## Comparing density and lattice parameter a among crystals with the half-Heusler structure that contain silicon

The table summarizes WC results from Quantum ESPRESSO 7.5 for the density and lattice parameter a of 6 crystals with the half-Heusler structure that contain silicon.

```
crystal  density (g/cm³)  a (Å)
VCoSi              5.912  5.372
CoMoSi             7.283  5.505
VRuSi              6.573  5.667
VIrSi              9.719  5.702
HfCoSi             9.321  5.741
VPtSi              9.487  5.768
```

Broadly, crystals with a larger lattice parameter a also tend to have a higher density. Still, there are departures from the trend, such as VRuSi and CoMoSi. Here VRuSi has the larger lattice parameter a, at 5.667 Å against 5.505 Å, while its density is lower, at 6.573 g/cm³ against 7.283 g/cm³. The mean lattice parameter a is 5.539 Å among the 3 crystals that contain cobalt and 5.712 Å among the rest. The lattice parameter a spans from 5.372 Å for VCoSi up to 5.768 Å for VPtSi.